We calculated the density of states near the Fermi level, volume per atom and Fermi velocity of 7 crystals that contain indium with rSCAN, running GPAW, and the values are set out in the table below.

```
crystal     structure  DOS within 0.2 eV of the Fermi level (states/eV per atom)  volume per atom (Å³)  mean Fermi velocity (×10⁵ m/s)
InAs        rock salt                                                        0.5                 22.89                           8.021
InP         rock salt                                                        0.5                 20.66                           7.107
InTe        rock salt                                                        0.5                 30.21                           9.539
In2Pd    antifluorite                                                        0.4                 21.74                          12.247
LiIn2Rh       Heusler                                                        0.4                 16.96                           9.524
YInCu2        Heusler                                                        0.3                 17.92                           7.140
HfInCu2       Heusler                                                        0.3                 16.00                           7.728
```

The volume per atom ranged from 16.00 Å³ for HfInCu2 to 30.21 Å³ for InTe. Crystals with a larger volume per atom tended to have a higher density of states near the Fermi level as well. One exception was In2Pd: its volume per atom was larger than that of InP (21.74 Å³ against 20.66 Å³), yet its density of states near the Fermi level, 0.4 states/eV per atom, was lower than the 0.5 states/eV per atom of InP. Splitting the table into the 3 crystals that have the Heusler structure and the rest gave mean values of the volume per atom of 16.96 Å³ and 23.88 Å³, respectively.